The following table covers 10 crystals of three elements. The densities of states near the Fermi level given there were calculated in Elk with RPBE. Before these calculations, the structures were relaxed with PBE. The mean atomic mass is simply derived from the formula and is not a calculated result.

\begin{tabular}{lrr}
\hline
crystal & mean atomic mass (u) & DOS within 0.2 eV of the Fermi level (states/eV per atom) \\
\hline
Ru2SiGe (Heusler) & 75.71 & 0.2 \\
Zn2AgAu (Heusler) & 108.90 & 0.2 \\
Cd2AgAu (Heusler) & 132.41 & 0.3 \\
Zr5CN4 (R-3m) & 52.42 & 0.3 \\
NbMoN2 (P-3m1) & 54.22 & 0.4 \\
NbRuB (P-62m) & 68.26 & 0.6 \\
TiVGe2 (Pmm2) & 61.02 & 0.7 \\
TiNbCo2 (P4/mmm) & 64.66 & 0.7 \\
ScPdIr (Imma) & 114.53 & 0.9 \\
Rb2WCl6 (Fm-3m) & 63.05 & 1.4 \\
\hline
\end{tabular}

I see no clear relation between the density of states near the Fermi level and the mean atomic mass in this table.